**Calculated degree of spin polarisation near the Fermi level and mean nearest-neighbour distance of crystals of three elements**

Calculated with RPBE in SIESTA, the degree of spin polarisation near the Fermi level and mean nearest-neighbour distance of 9 crystals of three elements are collected in the table below.

| crystal | structure | degree of spin polarisation (%) | mean nearest-neighbour distance (Å) |
|---|---|---|---|
| MnCoO2 | R-3m | 100 | 2.1904 |
| TiVO4 | Cmmm | 100 | 1.9465 |
| TaCrO4 | Cmmm | 100 | 2.0016 |
| VCrO4 | Cmmm | 100 | 1.9257 |
| NbCrO4 | Cmmm | 99 | 2.0049 |
| Fe2CoPd | P4/mmm | 56 | 2.5420 |
| BaCo2As2 | I4/mmm | 30 | 2.5935 |
| CaRuO3 | cubic perovskite | 12 | 2.1437 |
| MnFePt6 | P4/mmm | 5 | 2.7774 |

For VCrO4 100 %, NbCrO4 99 %, TaCrO4 100 %, which differ only in one element taken further down its group, the degree of spin polarisation near the Fermi level shows no steady trend. Where the degree of spin polarisation near the Fermi level is higher, the mean nearest-neighbour distance is usually smaller.

With a degree of spin polarisation near the Fermi level of 100 %, MnCoO2 exceeds NbCrO4 (99 %) in this respect, yet the mean nearest-neighbour distance of MnCoO2, 2.1904 Å, is larger than that of NbCrO4, 2.0049 Å. A further case runs counter to this pattern. Of the two, Fe2CoPd has the higher degree of spin polarisation near the Fermi level (56 %, against 12 % for CaRuO3), and still its mean nearest-neighbour distance is larger, with 2.5420 Å compared with 2.1437 Å. On average, the degree of spin polarisation near the Fermi level is 85 % for the 6 crystals that contain oxygen and 30 % for the rest.